# Calculated distance to the site's neighbours and change in volume per atom of point defects in crystals that contain rhodium

For 12 point defects in crystals that contain rhodium, the distance to the site's neighbours and change in volume per atom were calculated with MACE-MPA-0 in MACE. The results follow.

| crystal | crystal structure | defect | mean distance to neighbours (Å) | change in volume (%) |
|---|---|---|---|---|
| RhO2 | rutile | 25% F | 2.14 | 4.4 |
| Fe5CoRh4 | P4/m | 20% Pt | 2.75 | 2.2 |
| Li8AlGa3Rh4 | P-43m | Cd-doped, cell of 32 atoms | 2.73 | 2.0 |
| RhB | NiAs type | S-doped, cell of 32 atoms | 2.30 | 1.9 |
| Co2Rh | P-6m2 | 4.17% Au | 2.65 | 1.4 |
| Co3RhSi4 | R3 | As-doped, cell of 32 atoms | 2.64 | 0.9 |
| Rh | fcc | Ag-doped, cell of 27 atoms | 2.75 | 0.6 |
| Al6CoRhRu4 | P4mm | 16.7% Ga | 2.76 | 0.6 |
| CuRh2Si | Heusler | Pd-doped, cell of 32 atoms | 2.57 | 0.4 |
| ThAlRh | P-62m | 11.1% Zn | 2.84 | -0.2 |
| Cu2RhMo | P-6m2 | 25% Mn | 2.68 | -0.8 |
| Al6Ni5Rh | P4/mmm | 16.7% Si | 2.42 | -1.4 |

The change in volume per atom ranges from -1.4 % for Al6Ni5Rh with 16.7% Si to 4.4 % for RhO2 with 25% F. Knowing the change in volume per atom of a crystal in this table says little about its distance to the site's neighbours.